The table lists density and volume per atom for 6 crystals of space group P3_221. All values were calculated with PET-MAD-S 1.6+D3(BJ) in UPET 0.3.1.

| crystal | density (g/cm³) | volume per atom (Å³) |
|---|---|---|
| HgTe | 8.6 | 31.6 |
| HgS | 8.1 | 23.9 |
| SiO2 | 2.7 | 12.4 |
| HgSe | 8.7 | 26.7 |
| CdSe | 6.4 | 24.7 |
| O | 2.4 | 11.3 |

- HgTe and O mark the two ends of the range in volume per atom, with 31.6 Å³ and 11.3 Å³.
- Crystals with a larger volume per atom mostly have a higher density as well.
- Compare HgTe with HgSe. HgTe has the larger volume per atom, 31.6 Å³ against 26.7 Å³, and still its density of 8.6 g/cm³ is lower than the 8.7 g/cm³ of HgSe.
- The mean atomic mass, in u, divided by the volume per atom, in Å³, gives the density once multiplied by 1.6605 to reach g/cm³.
- HgS 23.9 Å³, HgSe 26.7 Å³, HgTe 31.6 Å³: one element steps down its group, and the volume per atom goes up with each step.